Effective electron mass, formation energy and minimum direct gap of crystals that contain arsenic

We calculated the effective electron mass, formation energy and minimum direct gap of 14 crystals that contain arsenic. The method was PBEsol, and the program was VASP 6.6.1.

```
crystal,electron mass (mₑ),formation energy (eV/atom),minimum direct gap (eV)
Ag2PbAsI (P3m1),0.114,-0.11,0.551
Li2BiAsO6 (R3),0.475,-1.47,1.779
Ga4AsP3 (I-42m),0.344,-0.38,1.390
Al6Sb3As2P (Pm),0.170,-0.25,0.501
Y4AlGaAs6 (P3m1),0.101,-0.70,0.523
Y2AsPO8 (I-42d),0.856,-2.59,4.440
VBi2AsO8 (I-4),2.245,-1.72,2.288
Ga4As3P (R3m),0.048,-0.33,0.675
Al3InSb2As2 (Pmm2),0.074,-0.20,0.373
BAs (zinc blende),0.290,-0.03,3.239
Al7Sb6As (R3m),0.122,-0.14,0.403
Ga5As2P3 (Imm2),0.076,-0.36,1.141
Al2In3As2P3 (R3m),0.071,-0.29,0.660
KLaAsCl (R3m),1.027,-1.49,1.757
```

As a rule, the effective electron mass is larger where the minimum direct gap is larger. The rule does not always hold. Among the departures from this tendency is Ga4As3P. Its minimum direct gap of 0.675 eV exceeds the 0.403 eV of Al7Sb6As, whereas its effective electron mass (0.048 mₑ) is smaller than the 0.122 mₑ found for Al7Sb6As. Compare Ga5As2P3 with Al6Sb3As2P as well. Their minimum direct gaps are 1.141 eV and 0.501 eV, so the minimum direct gap of Ga5As2P3 is larger. Their effective electron masses are 0.076 mₑ and 0.170 mₑ. The effective electron mass of Ga5As2P3 is thus smaller, which again goes against the trend. The effective electron mass averages 1.192 mₑ over the 3 crystals that contain oxygen. Over the other crystals it averages 0.222 mₑ. VBi2AsO8 has the largest effective electron mass in the table, 2.245 mₑ. Ga4As3P has the smallest, 0.048 mₑ.

These calculations do not show whether all of these crystals can be made. Some of them exist only on paper.